Table of formation energy, density and mean nearest-neighbour distance for crystals that contain silver

Calculated formation energy, density and mean nearest-neighbour distance of 11 crystals that contain silver. Method LDA, program SIESTA. Mean atomic mass comes from the formula alone.

```
crystal,formation energy (eV/atom),density (g/cm³),mean nearest-neighbour distance (Å),mean atomic mass (u)
Ag3Sn (P-6m2),0.12,10.1,2.85,110.58
Al3Ag5Sb4 (Pmm2),0.12,7.5,2.83,92.28
BaAgP (P6_3/mmc),-0.82,6.3,2.81,92.06
AgAsSe2 (R-3m),-0.05,7.0,2.72,85.18
CdAg2GeTe4 (I-42m),-0.01,6.1,2.68,113.90
CuAgHgSnSe4 (Aem2),-0.11,6.5,2.48,100.83
AgSnB (P6_3/mmc),0.82,7.7,2.47,79.13
Ag4GeSe2S2 (P-42_1m),-0.05,6.5,2.44,80.69
NaAgO (P4/mmm),-0.93,5.6,2.13,48.95
AgNbO3 (P4/mbm),-2.21,7.1,2.07,49.75
LiAg2F4 (spinel),-1.71,5.4,2.00,42.67
```

Mean nearest-neighbour distance ranges from 2.00 Å for LiAg2F4 to 2.85 Å for Ag3Sn. Mostly, a crystal with a higher mean atomic mass also has a larger mean nearest-neighbour distance. Against the trend, CdAg2GeTe4 has a higher mean atomic mass than Al3Ag5Sb4, 113.90 u against 92.28 u, while its mean nearest-neighbour distance of 2.68 Å is smaller than the 2.83 Å of Al3Ag5Sb4. With LDA, volumes usually come out a little below measured values, and densities a little above.